# Calculated ionisation energy, electron affinity and minimum direct gap of films with (11-20) faces that contain phosphorus

GPAW calculations at the HSE06@PBE level were carried out for 12 films with (11-20) faces that contain phosphorus, and the resulting ionisation energy, electron affinity and minimum direct gap are tabulated below. All crystal structures had first been relaxed with PBEsol before the values were calculated.

| crystal | crystal structure | film | ionisation energy (eV) | electron affinity (eV) | minimum direct gap (eV) |
|---|---|---|---|---|---|
| K4ZnP2(11-20) | R-3m | 11.2 Å | 3.16 | 1.941 | 1.237 |
| Al2GaAs2P(11-20) | P3m1 | 4.0 Å | 6.02 | 3.415 | 2.749 |
| Al2AsP(11-20) | P3m1 | 3.9 Å | 6.29 | 3.436 | 3.006 |
| AlGa2AsP2(11-20) | P3m1 | 3.9 Å | 6.03 | 3.461 | 2.733 |
| Al2GaP3(11-20) | P3m1 | 3.9 Å | 6.36 | 3.474 | 3.032 |
| AlBPN(11-20) | R3m | 9.5 Å | 5.52 | 3.664 | 2.154 |
| MgCd2AsP(11-20) | P3m1 | 4.2 Å | 5.25 | 3.740 | 1.515 |
| GaAlP2(11-20) | – | 8 Å, P at the surface | 6.03 | 4.025 | 2.426 |
| AlBP2(11-20) | P3m1 | 3.5 Å | 6.01 | 4.103 | 1.992 |
| B2PN(11-20) | – | 7 Å, P at the surface | 5.41 | 4.433 | 1.749 |
| Ga2InP3(11-20) | P3m1 | 5.9 Å | 5.76 | 4.647 | 1.422 |
| AlGa2P3(11-20) | P3m1 | 5.8 Å | 5.94 | 4.881 | 1.314 |

Where the ionisation energy is higher, the minimum direct gap is, as a rule, larger too. This tendency is not followed by AlGa2P3(11-20) and B2PN(11-20). Although AlGa2P3(11-20) has the higher ionisation energy (5.94 eV against 5.41 eV), its minimum direct gap is smaller (1.314 eV against 1.749 eV). The ionisation energy ranges from 3.16 eV for K4ZnP2(11-20) to 6.36 eV for Al2GaP3(11-20). The ionisation energy of Al2GaAs2P(11-20) (6.02 eV) is nearly the same as that of AlBP2(11-20) (6.01 eV), but the minimum direct gap differs clearly: 2.749 eV against 1.992 eV.